### The transverse speed of sound, elastic constant C44 and longitudinal speed of sound of crystals that contain silver

The table lists 10 crystals that contain silver. For each one it gives the transverse speed of sound, elastic constant C44 and longitudinal speed of sound. All values were calculated with SevenNet-0 in SevenNet 0.13.0.

| crystal | structure | transverse speed of sound (km/s) | C44 (GPa) | longitudinal speed of sound (km/s) |
|---|---|---|---|---|
| HfAg3 | Cu3Au type | 1.6 | 40 | 3.534 |
| CoCu6Ag | P4/mmm | 2.0 | 52 | 4.364 |
| TiCo2Ag | P-6m2 | 2.1 | 40 | 4.797 |
| NiAg3 | Cu3Au type | 1.5 | 30 | 3.504 |
| TaAg4 | I4/m | 1.3 | 34 | 3.468 |
| Cd4Ag5 | I4/mmm | 1.2 | 15 | 3.105 |
| Co3Ag5Ru2 | P-6m2 | 1.9 | 21 | 4.266 |
| In2Ni3Ag | I4mm | 1.5 | 14 | 3.950 |
| InAg2Au | P3m1 | 0.9 | 15 | 2.750 |
| Al4NiAgRu2 | R-3m | 2.3 | 39 | 5.344 |

CoCu6Ag has the highest elastic constant C44 in the table, at 52 GPa. In2Ni3Ag has the lowest, at 14 GPa. In most cases, the crystal with the higher transverse speed of sound also has the higher elastic constant C44. Co3Ag5Ru2 and TaAg4 go against the trend. The transverse speed of sound is 1.9 km/s for Co3Ag5Ru2 and 1.3 km/s for TaAg4. But the elastic constant C44 is 21 GPa for Co3Ag5Ru2 and 34 GPa for TaAg4, so it is lower for Co3Ag5Ru2.